## On the work function and density of states near the Fermi level of films that contain mercury

Set out below are the work function and density of states near the Fermi level of 11 films that contain mercury. Every value was calculated with VASP, using PBEsol.

```
crystal	crystal structure	film	work function (eV)	DOS within 0.2 eV of the Fermi level (states/eV per atom)
KHg2(110)	Imma	4.3 Å	2.749	0.57
NaScCdHg(110)	P4mm	4.9 Å	3.061	0.98
LiHg(110)	CsCl type	4.6 Å	3.432	0.58
Th4AgHg(101)	–	9 Å, Hg at the surface	3.555	1.37
Mg2Hg(100)	Pnma	9.2 Å	3.578	0.35
Ti6HgSn3Pb2(110)	–	7 Å, Pb at the surface	4.083	0.93
Al4NiHg(11-20)	R-3m	8.3 Å	4.462	0.43
HgPtSn(110)	half-Heusler	4.5 Å	4.556	0.65
Ag2Au3Hg(11-20)	–	9 Å, Hg at the surface	4.575	0.32
In2HgTe3(110)	–	13 Å, Hg at the surface	4.580	0.30
TaHgS2(11-20)	R-3m	9.9 Å	4.941	0.25
```

The work function and the density of states near the Fermi level broadly move in opposite directions: where the one is larger, the other is usually lower. The tendency does not hold for Th4AgHg(101) and KHg2(110). Although the work function of Th4AgHg(101) is larger (3.555 eV as against 2.749 eV), its density of states near the Fermi level of 1.37 states/eV per atom is higher than the 0.57 states/eV per atom of KHg2(110).

Of the crystals in the table, TaHgS2(11-20) has the largest work function, at 4.941 eV, and KHg2(110) the smallest, at 2.749 eV. A similar work function does not guarantee a similar density of states near the Fermi level: Th4AgHg(101) (3.555 eV) and Mg2Hg(100) (3.578 eV) have densities of states near the Fermi level of 1.37 states/eV per atom and 0.35 states/eV per atom respectively.